### Data for films that contain gallium: mean nearest-neighbour distance and surface energy

The 9 films that contain gallium below are listed with their mean nearest-neighbour distance and surface energy, computed by PET-OMat-S+D3(BJ) in UPET.

| crystal | crystal structure | film | mean nearest-neighbour distance (Å) | surface energy (J/m²) |
|---|---|---|---|---|
| Ga2O3(100) | C2/m | 18.2 Å | 1.879 | 0.730 |
| AlGa4As3P2(11-20) | R3m | 3.9 Å | 2.360 | 0.753 |
| Li3Al2GaO6(010) | C2/m | 12.8 Å | 1.915 | 2.405 |
| Ga3Sb2P(100) | Imm2 | 4.2 Å | 2.430 | 0.616 |
| Al2GaAs3(010) | Imm2 | 6.0 Å | 2.451 | 0.997 |
| AlGa4As5(100) | I-4 | 9.0 Å | 2.504 | 1.060 |
| GaIn5As6(010) | Cm | 19.4 Å | 2.575 | 0.665 |
| Al4GaSb4As(010) | Cm | 6.5 Å | 2.584 | 0.769 |
| GaInSbAs(11-20) | R3m | 6.5 Å | 2.558 | 0.671 |

Sorting by mean nearest-neighbour distance does not bring the values of surface energy into any recognizable order.